# Crystals that contain yttrium: effective hole mass, band gap and effective electron mass

Below are the effective hole mass, band gap and effective electron mass of 8 crystals that contain yttrium. They were calculated with FLEUR MaX-R8.1, using PBE. Before these calculations, the structures had been relaxed with PBEsol. The mean atomic mass followed from the formula and was not part of the calculated results.

```json
[
  {"crystal": "Y2ScInN4", "structure": "P2/m", "hole mass (mₑ)": 0.4, "band gap (eV)": 0.8, "electron mass (mₑ)": 0.279, "mean atomic mass (u)": 49.2},
  {"crystal": "YTaO4", "structure": "P2/c", "hole mass (mₑ)": 1.8, "band gap (eV)": 4.1, "electron mass (mₑ)": 1.721, "mean atomic mass (u)": 55.6},
  {"crystal": "YSc2Al3N6", "structure": "C2/m", "hole mass (mₑ)": 0.3, "band gap (eV)": 0.7, "electron mass (mₑ)": 0.245, "mean atomic mass (u)": 28.7},
  {"crystal": "YAl2InO6", "structure": "R32", "hole mass (mₑ)": 0.8, "band gap (eV)": 2.4, "electron mass (mₑ)": 0.354, "mean atomic mass (u)": 35.4},
  {"crystal": "Y2ScAlN4", "structure": "P-42m", "hole mass (mₑ)": 1.3, "band gap (eV)": 0.9, "electron mass (mₑ)": 0.347, "mean atomic mass (u)": 38.2},
  {"crystal": "Y2ScInN4", "structure": "P4mm", "hole mass (mₑ)": 0.4, "band gap (eV)": 0.4, "electron mass (mₑ)": 0.228, "mean atomic mass (u)": 49.2},
  {"crystal": "YOF", "structure": "R-3m", "hole mass (mₑ)": 2.9, "band gap (eV)": 5.1, "electron mass (mₑ)": 1.321, "mean atomic mass (u)": 41.3},
  {"crystal": "YNiSb", "structure": "half-Heusler", "hole mass (mₑ)": 0.3, "band gap (eV)": 0.3, "electron mass (mₑ)": 0.778, "mean atomic mass (u)": 89.8}
]
```

Crystals with a larger band gap mostly had a larger effective hole mass as well. One exception was YSc2Al3N6: its band gap was larger than that of Y2ScInN4 (P4mm) (0.7 eV against 0.4 eV), yet its effective hole mass was smaller (0.3 mₑ against 0.4 mₑ). It was not shown by calculations of this kind that all of these crystals can be made, and some exist only on paper.